**Density of states near the Fermi level and defect formation energy of point defects in crystals that contain bismuth**

Here we look at 11 point defects in crystals that contain bismuth. For each one, the density of states near the Fermi level and defect formation energy were calculated with PBEsol, using Quantum ESPRESSO 7.5.

| crystal | crystal structure | defect | DOS within 0.4 eV of the Fermi level (states/eV per atom) | defect formation energy (eV) |
|---|---|---|---|---|
| In2Bi | P-6m2 | Bi-on-In antisite (14-fold site), cell of 27 atoms | 0.47 | 0.150 |
| Li4Ag2BiSb | P4/nmm | Bi-on-Sb antisite, cell of 32 atoms | 0.17 | 0.303 |
| NaBi3 | P6_3/mmc | Na vacancy, cell of 23 atoms | 0.41 | 0.367 |
| NaBi | P4/mmm | Na-on-Bi antisite, cell of 32 atoms | 0.39 | 0.871 |
| In2Au2BiSb | P-4m2 | In vacancy (site 1 of 2), cell of 23 atoms | 0.42 | 1.083 |
| Ga2InBiP2 | P3m1 | Ga interstitial, cell of 25 atoms | 0.17 | 1.383 |
| La2BiO2 | I4/mmm | Bi vacancy, cell of 24 atoms | 0.22 | 1.409 |
| In3Bi2Sb | P3m1 | Bi vacancy (site 1 of 2), cell of 23 atoms | 0.29 | 1.716 |
| Na6TlBi | R-3m | Bi vacancy, cell of 31 atoms | 0.40 | 1.774 |
| Sc2InBiN4 | P4/mmm | N vacancy (next to 2 In and 4 Sc), cell of 31 atoms | 0.24 | 2.494 |
| Hf3Ru3BiAs2 | P3 | As vacancy (next to 6 Hf and 3 Ru), cell of 26 atoms | 0.48 | 2.943 |

There is no clear link between the defect formation energy and the density of states near the Fermi level among these crystals. We treat the defects as neutral, and the energies assume that atoms are exchanged with the pure elements.